For 10 crystals that contain zinc I calculated density, formation energy and mean nearest-neighbour distance with PET-MAD-S 1.6. The runs were done in UPET, and the results are in the table. The average atomic mass column is taken from the chemical formula, not computed.

```
crystal     structure  density (g/cm³)  formation energy (eV/atom)  mean nearest-neighbour distance (Å)  mean atomic mass (u)
K2ZnCdBi2       P-6m2             5.38                       −0.39                                 3.12                 112.3
ZnPb3Se4         R-3m             7.84                       −0.61                                 2.95                 125.4
VZn2Al         P4/mmm             6.33                       −0.19                                 2.65                  52.2
ZnIn4CdSe8         C2             5.31                       −0.74                                 2.55                  90.6
ZnGeAs2         I-42d             5.29                       −0.23                                 2.45                  72.0
ZnSiSbP          Pmm2             4.47                       −0.11                                 2.40                  61.5
ScZn3B          Pm-3m             5.77                        0.14                                 2.26                  50.4
Zn3Be2SeS4      I-4m2             3.88                       −1.04                                 2.25                  42.1
CaZn2N2         P-3m1             5.37                       −0.58                                 2.17                  39.8
ZnBe2H6          C222             1.61                        0.01                                 1.45                   9.9
```

Mean atomic mass tends to follow mean nearest-neighbour distance: the entries with a larger mean nearest-neighbour distance mostly show a higher mean atomic mass. The tendency breaks for VZn2Al and ZnGeAs2. Although the mean nearest-neighbour distance of VZn2Al (2.65 Å) is larger than that of ZnGeAs2 (2.45 Å), the mean atomic mass of VZn2Al (52.2 u) is lower than that of ZnGeAs2 (72.0 u). Mean nearest-neighbour distance ranges from 1.45 Å for ZnBe2H6 to 3.12 Å for K2ZnCdBi2. Whether every crystal listed can be made is not something these calculations tell you. Some are known only as calculated structures.